Density and volume per atom, calculated with PBE+D3(BJ) in VASP, for 12 crystals that contain germanium. Values are below. Not computed: mean atomic mass. It is fixed by the formula.

| crystal | structure | mean atomic mass (u) | density (g/cm³) | volume per atom (Å³) |
|---|---|---|---|---|
| GePbC2 | P6_3mc | 75.96 | 8.2 | 15.361 |
| GeSnBi4Te8 | Cm | 146.29 | 7.5 | 32.461 |
| GeBi2I2 | R-3m | 148.88 | 7.4 | 33.522 |
| GeSnBi2Sb2Te8 | Cm | 133.83 | 7.0 | 31.760 |
| ZrGeTe4 | Cmc2_1 | 112.38 | 6.6 | 28.308 |
| GeSn3Se8 | P2/m | 88.38 | 5.9 | 24.733 |
| LaAlGe | I4_1md | 79.51 | 5.8 | 22.884 |
| GeSnTe2S2 | Pm | 85.11 | 5.6 | 25.217 |
| GeSn | Pmma | 95.67 | 5.4 | 29.258 |
| GeSnSe2S2 | P-3m1 | 68.90 | 5.1 | 22.481 |
| Zn2GeSnS6 | R3 | 51.45 | 4.5 | 19.029 |
| Si4GeC7 | P-6 | 22.42 | 2.9 | 12.939 |

Density runs from 2.9 g/cm³ for Si4GeC7 up to 8.2 g/cm³ for GePbC2. Sorting by mean atomic mass roughly sorts by density too. A higher mean atomic mass mostly goes with a higher density. Compare ZrGeTe4 and GePbC2. ZrGeTe4 has the higher mean atomic mass, 112.38 u against 75.96 u. But its density is lower, 6.6 g/cm³ against 8.2 g/cm³. Why is ZrGeTe4 less dense than GePbC2, with heavier atoms? The volume per atom is 28.308 Å³ for ZrGeTe4 and 15.361 Å³ for GePbC2. Density is mean atomic mass divided by volume per atom. The extra volume outweighs the extra mass. GeSn and LaAlGe are another exception. GeSn has the higher mean atomic mass (95.67 u against 79.51 u), but its density is lower (5.4 g/cm³ against 5.8 g/cm³). GeSn is the less dense one. Its atoms are heavier than those of LaAlGe. But its volume per atom is 29.258 Å³, against 22.884 Å³. Since density is mass over volume per atom, the extra room decides it.